For 21 crystals that contain indium, the volume per atom, transverse speed of sound and elastic constant C11 given here were obtained from PET-MAD-S 1.6 calculations carried out with UPET.

| crystal | structure | volume per atom (Å³) | transverse speed of sound (km/s) | C11 (GPa) |
|---|---|---|---|---|
| SrIn2 | P6/mmm | 31.58 | 2.16 | 98.04 |
| InTe | rock salt | 30.31 | 1.49 | 72.26 |
| In2TeSe | R-3m | 27.75 | 1.67 | 68.98 |
| In7Sb6As | R3m | 33.98 | 1.95 | 78.49 |
| AlIn2As2N | I-4m2 | 21.78 | 2.61 | 141.78 |
| ScAlIn2N4 | I-42m | 13.90 | 3.54 | 206.75 |
| Mg2InAgSe4 | I-42m | 27.09 | 1.83 | 58.73 |
| LiIn2Ru | Heusler | 16.90 | 2.15 | 124.89 |
| GaInBiP | P3m1 | 28.75 | 1.67 | 59.89 |
| YAl2InN4 | P3m1 | 13.53 | 2.96 | 242.48 |
| YIn4N5 | R-3m | 12.93 | 3.54 | 334.10 |
| Sc2Al2InN5 | R-3m | 10.31 | 5.35 | 439.03 |
| Ca2InAgSe4 | I-42m | 31.61 | 1.02 | 42.00 |
| AlIn5P6 | P3m1 | 24.82 | 2.72 | 113.50 |
| In5SbAs2P2 | I-4m2 | 28.51 | 2.18 | 94.57 |
| Ca4InBi | P4mm | 33.65 | 2.05 | 37.13 |
| LuScInN3 | I4mm | 12.38 | 3.94 | 366.95 |
| In6SbAs3P2 | P3m1 | 28.48 | 2.19 | 91.43 |
| Al5In3P8 | P3m1 | 22.43 | 3.43 | 131.65 |
| In3AsPN | P3m1 | 22.90 | 2.34 | 118.64 |
| Ga2InAs3 | P3m1 | 24.71 | 2.51 | 107.79 |

The transverse speed of sound and the elastic constant C11 tend to rise together: where the transverse speed of sound is higher, the elastic constant C11 is mostly higher too. Ca4InBi and InTe go against this: Ca4InBi has the higher transverse speed of sound of the two (2.05 km/s against 1.49 km/s), yet its elastic constant C11 is lower (37.13 GPa against 72.26 GPa). For the 3 crystals that contain scandium, the mean transverse speed of sound comes to 4.28 km/s, and for the others to 2.25 km/s. The transverse speed of sound ranges from 1.02 km/s for Ca2InAgSe4 up to 5.35 km/s for Sc2Al2InN5.